## Results for films with (11-20) faces: electron affinity and band gap

The table lists electron affinity and band gap for 11 films with (11-20) faces, calculated with PBE in Quantum ESPRESSO.

| crystal | crystal structure | film | electron affinity (eV) | band gap (eV) |
|---|---|---|---|---|
| Cu3AuSO(11-20) | R3m | 6.6 Å | 4.19 | 0.99 |
| InAlN2(11-20) | – | 7 Å, Al at the surface | 4.40 | 1.06 |
| Si3Ge(11-20) | P3m1 | 7.8 Å, H-capped | 3.16 | 1.70 |
| Ga2In3As3P2(11-20) | R3m | 4.2 Å | 3.63 | 1.69 |
| Al4GaP5(11-20) | R3m | 3.9 Å | 3.76 | 2.20 |
| Li3As(11-20) | P6/mmm | 4.5 Å | 2.32 | 1.09 |
| Ga3AlN4(11-20) | P3m1 | 6.4 Å | 3.93 | 1.93 |
| AlGaIn2Sb4(11-20) | R3m | 11.4 Å | 4.05 | 0.56 |
| Y2Al2SO5(11-20) | – | 11 Å, S at the surface | 4.14 | 3.25 |
| InAs(11-20) | wurtzite | 4.4 Å | 3.49 | 1.81 |
| Ga4InAs2P3(11-20) | R3m | 4.0 Å | 3.67 | 1.77 |

- In this table, electron affinity and band gap appear unrelated.
- Averaged over the 4 entries that contain arsenic, the electron affinity is 3.28 eV, compared with 3.95 eV for the rest.
- Cu3AuSO(11-20) and Y2Al2SO5(11-20) are nearly matched in electron affinity, at 4.19 eV and 4.14 eV. Their band gap values, 0.99 eV and 3.25 eV, are not.
- InAlN2(11-20) has the largest electron affinity, at 4.40 eV. Li3As(11-20) has the smallest, at 2.32 eV.